## Results for crystals of two elements: mean nearest-neighbour distance, static permittivity, maximum zone-centre phonon frequency without LO shift and electronic permittivity

The table lists 9 crystals of two elements together with their mean nearest-neighbour distance, static permittivity, maximum zone-centre phonon frequency without LO shift and electronic permittivity. All values were calculated with PBE+D3(BJ) in VASP 6.6.1.

| crystal | mean nearest-neighbour distance (Å) | static relative permittivity | max. phonon at Γ, no LO shift (cm⁻¹) | electronic relative permittivity |
|---|---|---|---|---|
| AgI (rock salt) | 3.0146 | 16.3 | 69.67 | 7.759 |
| CdCl2 (fluorite) | 2.8199 | 19.2 | 199.91 | 4.337 |
| AgI (zinc blende) | 2.8131 | 6.9 | 105.27 | 5.275 |
| CaCl2 (R-3m) | 2.7469 | 5.5 | 229.17 | 2.829 |
| SbCl3 (R-3) | 2.4575 | 8.4 | 323.94 | 3.537 |
| ZnSe (wurtzite) | 2.4507 | 9.9 | 217.01 | 7.092 |
| GaS (P-6m2) | 2.3405 | 9.0 | 359.64 | 6.588 |
| AuCl (P4_2/ncm) | 2.3354 | 6.0 | 332.22 | 5.382 |
| BeSe (zinc blende) | 2.2139 | 7.6 | 519.32 | 6.059 |

Compare the columns for mean nearest-neighbour distance and maximum zone-centre phonon frequency without LO shift. Where the mean nearest-neighbour distance is larger, the maximum zone-centre phonon frequency without LO shift is mostly lower. The tendency does not hold everywhere. Take CdCl2 and AgI (zinc blende). The mean nearest-neighbour distance of CdCl2 is 2.8199 Å and that of AgI (zinc blende) is 2.8131 Å, so CdCl2 has the larger mean nearest-neighbour distance. Even so, the maximum zone-centre phonon frequency without LO shift of CdCl2 is higher than that of AgI (zinc blende), 199.91 cm⁻¹ compared with 105.27 cm⁻¹. The largest mean nearest-neighbour distance in this set belongs to AgI (rock salt), and the smallest mean nearest-neighbour distance belongs to BeSe. Their values are 3.0146 Å and 2.2139 Å.